The following table reports calculated values of the surface energy and mean nearest-neighbour distance for 12 films with (110) faces that contain antimony, obtained at the PET-OMat-S level in UPET 0.3.1.

```
crystal         crystal structure    film  surface energy (J/m²)  mean nearest-neighbour distance (Å)
TiCoSb(110)          half-Heusler   8.3 Å                  1.716                               2.4195
CdAuSb(110)          half-Heusler   9.4 Å                  0.244                               2.8274
ZnCdSb4(110)                 F222   6.9 Å                  0.370                               2.7395
MgCuSb(110)          half-Heusler   4.4 Å                  0.702                               2.5710
InSb(110)             zinc blende   9.2 Å                  0.348                               2.8647
Ni3Sn2Sb2(110)               C2/m  11.4 Å                  0.837                               2.5509
GaSb(110)             zinc blende   8.6 Å                  0.444                               2.6811
ZnSnSb2(110)                I-42d   6.7 Å                  0.429                               2.7179
NbFeSb(110)          half-Heusler   6.2 Å                  1.764                               2.5231
VFeSb(110)           half-Heusler   6.1 Å                  1.667                               2.4783
LaGaSb2(110)               C222_1  12.8 Å                  0.759                               2.8958
MnNiSb(110)          half-Heusler   6.2 Å                  1.203                               2.5021
```

On the whole, the surface energy and the mean nearest-neighbour distance move in opposite directions: where the surface energy is higher, the mean nearest-neighbour distance is usually smaller. One departure from the trend concerns LaGaSb2(110) and ZnCdSb4(110). Although the surface energy of LaGaSb2(110) is higher, at 0.759 J/m² compared with 0.370 J/m², its mean nearest-neighbour distance is larger, 2.8958 Å against 2.7395 Å.

A further exception is found in NbFeSb(110) and VFeSb(110): NbFeSb(110) has the higher surface energy (1.764 J/m² against 1.667 J/m²), yet its mean nearest-neighbour distance of 2.5231 Å is larger than the 2.4783 Å of VFeSb(110). TiCoSb(110) has the smallest mean nearest-neighbour distance in the table, 2.4195 Å, whereas that of LaGaSb2(110), 2.8958 Å, is the largest.